# Point defects in crystals that contain hafnium: maximum gap near the Fermi level, maximum shift of a host atom and outward shift of the neighbours

For 6 point defects in crystals that contain hafnium, the table gives the maximum gap near the Fermi level, maximum shift of a host atom and outward shift of the neighbours as calculated with r2SCAN+D3(BJ) in GPAW.

| crystal | crystal structure | defect | max. gap near the Fermi level (eV) | max. shift of a host atom (Å) | mean outward shift of neighbours (Å) |
|---|---|---|---|---|---|
| HfSeS | Cm | Hf vacancy (next to 3 S and 3 Se), cell of 26 atoms | 1.33 | 2.0 | -0.271 |
| HfSnSeS3 | P3m1 | S-on-Sn antisite, cell of 24 atoms | 0.80 | 0.4 | -0.011 |
| HfSnSe4 | P-3m1 | Sn vacancy, cell of 23 atoms | 0.64 | 1.0 | -0.040 |
| HfSnS4 | P-3m1 | Sn-on-Hf antisite, cell of 24 atoms | 0.43 | 0.0 | 0.020 |
| HfPtSe2S2 | Pm | Pt-on-Hf antisite, cell of 24 atoms | 0.82 | 0.3 | -0.134 |
| ZrHfSe2S2 | Pm | S-on-Se antisite (next to 2 Hf and 1 Zr), cell of 24 atoms | 1.01 | 0.0 | -0.023 |

The maximum gap near the Fermi level ranges from 0.43 eV for the Sn-on-Hf antisite in HfSnS4 to 1.33 eV for the Hf vacancy in HfSeS. The table shows a tendency for maximum gap near the Fermi level to fall where outward shift of the neighbours rises. Compare the S-on-Sn antisite in HfSnSeS3 with the Sn vacancy in HfSnSe4: the S-on-Sn antisite in HfSnSeS3 has the larger outward shift of the neighbours, -0.011 Å against -0.040 Å, while its maximum gap near the Fermi level of 0.80 eV is larger than the 0.64 eV of the Sn vacancy in HfSnSe4. Averaging the maximum gap near the Fermi level gives 0.62 eV over the 3 crystals that contain tin and 1.05 eV over the others.